I used VASP 6.6.1 with revTPSS to calculate the band gaps of 9 crystals of space group I-4. The table collects the results. For the structures I relied on a prior relaxation with PBEsol. No calculation was needed for the mean atomic mass, since the formula fixes it.

```
crystal     mean atomic mass (u)  band gap (eV)
HfZnCu2S4                  62.40          1.375
Si2GeSnN4                  37.94          0.000
TiZnCu2Se4                 69.53          0.653
SiGe5N8                    35.95          2.357
SiGeSn2O8                  38.84          1.792
MgSi2GeN4                  26.14          0.000
HfZnCu2Se4                 85.86          1.117
TlGe2AsN4                  60.07          0.000
SrZrRuPbO6                 58.31          0.000
```

In these data the mean atomic mass shows no clear dependence on the band gap.